# Computed band gap and volume per atom of crystals that contain oxygen

For 11 crystals that contain oxygen, the table gives the band gap and volume per atom as calculated with rev-vdW-DF2. The calculations were run in VASP 6.6.1. Unlike the other columns, the mean atomic mass was not calculated but taken from the formula.

```
crystal	structure	band gap (eV)	volume per atom (Å³)	mean atomic mass (u)
ZnCdO2	Pmmm	0.0	12.36	52.45
WTeO6	Pmma	0.0	12.32	50.93
W3Se4O5	Amm2	0.0	22.38	78.95
CdSn2O3	P4/nmm	0.0	19.10	66.30
Cu2OF2	C2/m	0.0	11.73	36.22
Ni3PtO8	P-3m1	0.6	10.38	41.60
HfWO5	Pmc2_1	0.9	16.21	63.19
Ag2TeO3	Pma2	1.3	14.92	65.22
Pb3O4	P2_1/c	2.0	18.88	97.94
Sc2BiIO4	P4/mmm	2.1	19.24	61.22
TiZnO3	R3c	2.8	10.42	32.25
```

Of all the crystals here, W3Se4O5 has the largest volume per atom (22.38 Å³), while Ni3PtO8 has the smallest (10.38 Å³). There is a general tendency for the mean atomic mass and the volume per atom to rise together, though not in every case. This does not hold for Ag2TeO3 and Sc2BiIO4. Although Ag2TeO3 has a higher mean atomic mass, 65.22 u against 61.22 u, its volume per atom of 14.92 Å³ is smaller than the 19.24 Å³ of Sc2BiIO4.